Tabulated are calculated band gap and effective hole mass (revPBE+D3(BJ), Quantum ESPRESSO) for 8 crystals that contain aluminium. Structures were relaxed beforehand with PBEsol. The column of mean atomic mass follows directly from each formula.

| crystal | structure | band gap (eV) | mean atomic mass (u) | hole mass (mₑ) |
|---|---|---|---|---|
| Al3InSb3As | R3m | 0.60 | 79.5 | 0.2 |
| AlGaInAs3 | P3m1 | 0.30 | 72.7 | 0.1 |
| AlGa2As3 | I-4m2 | 0.92 | 65.2 | 0.1 |
| Al4SbAs2P | P3m1 | 0.53 | 51.3 | 0.3 |
| AlGa2In3N6 | P31m | 0.66 | 49.6 | 0.3 |
| Al2AsP | Pmn2_1 | 1.72 | 40.0 | 0.4 |
| AlBAsN | R3m | 0.32 | 31.7 | 0.3 |
| GaAl3N4 | P3m1 | 3.42 | 25.8 | 0.7 |

A larger effective hole mass tends to go with a lower mean atomic mass. Compared with AlGa2As3, Al3InSb3As has a larger effective hole mass, 0.2 mₑ against 0.1 mₑ, but a higher mean atomic mass, 79.5 u against 65.2 u.

As is usual for revPBE+D3(BJ), the calculated band gaps are likely smaller than measured values.